### Tin-doped crystals: distance to the site's neighbours, change in volume per atom and substitution energy

Here are distance to the site's neighbours, change in volume per atom and substitution energy for 8 tin-doped crystals. None of these are measured. They were calculated with PET-OMat-S in UPET.

| crystal | crystal structure | defect | mean distance to neighbours (Å) | change in volume (%) | substitution energy (eV) |
|---|---|---|---|---|---|
| PtS | P4_2/mmc | Sn-doped, cell of 32 atoms | 2.530 | 2.1 | 2.32 |
| Al5InSb6 | Pm | Sn-doped, cell of 24 atoms | 2.666 | 0.2 | 0.84 |
| InGaZnO4 | R3m | Sn-doped, cell of 28 atoms | 2.060 | 3.3 | 1.74 |
| Ti2Nb2CN3 | Pmmm | Sn-doped, cell of 32 atoms | 2.205 | 2.2 | 5.53 |
| GaInSbAs | Pmm2 | Sn-doped, cell of 32 atoms | 2.788 | 1.8 | 0.44 |
| Ti2SbP | P6_3/mmc | Sn-doped, cell of 32 atoms | 2.849 | 0.0 | 0.54 |
| NaH | rock salt | Sn-doped, cell of 32 atoms | 2.421 | 4.3 | 2.78 |
| CrMoN2 | P6_3/mmc | Sn-doped, cell of 32 atoms | 2.301 | 1.6 | 4.51 |

There is a tendency here. A higher substitution energy mostly means a smaller distance to the site's neighbours. Sn-doped NaH and Sn-doped InGaZnO4 are one exception. The substitution energy of Sn-doped NaH is higher (2.78 eV against 1.74 eV). But its distance to the site's neighbours is larger (2.421 Å against 2.060 Å). Split the table in two. The 3 crystals that contain antimony have a mean substitution energy of 0.61 eV. The rest have a mean of 3.38 eV.